This table lists the band gap, electron affinity and ionisation energy of 16 single layers. We calculate all values with HSEsol in VASP. We take the crystal structures from relaxations carried out with PBE+D3(BJ).

```
crystal  band gap (eV)  electron affinity (eV)  ionisation energy (eV)
NiO2             2.845                     6.9                    9.79
In2S3            1.792                     5.7                    7.53
HfTiS4           1.090                     5.4                    6.54
ZrSe2            1.006                     5.1                    6.06
ZrHfSe4          0.999                     5.0                    6.04
CdHgCl4          3.955                     4.7                    8.63
NaBiCl4          3.695                     4.6                    8.31
CdF2             5.840                     4.6                   10.43
ScBiS3           2.779                     4.2                    7.00
MoS2             2.412                     4.0                    6.41
Al2SeS           2.773                     3.9                    6.65
AsP              1.250                     3.7                    4.99
WS2              2.427                     3.7                    6.10
Sb2Te2O          1.394                     3.7                    5.06
WMoSe4           2.070                     3.6                    5.67
MgAl2H8          5.878                     2.8                    8.67
```

A larger band gap generally goes with a higher ionisation energy in this table. The tendency does not hold for WMoSe4 and HfTiS4. Although WMoSe4 has a larger band gap (2.070 eV, against 1.090 eV for HfTiS4), its ionisation energy of 5.67 eV is lower than the 6.54 eV of HfTiS4. A further exception involves AsP and ZrHfSe4. AsP has the larger band gap (1.250 eV against 0.999 eV), but its ionisation energy is lower (4.99 eV against 6.04 eV). The table's largest band gap belongs to MgAl2H8 (5.878 eV), its smallest to ZrHfSe4 (0.999 eV).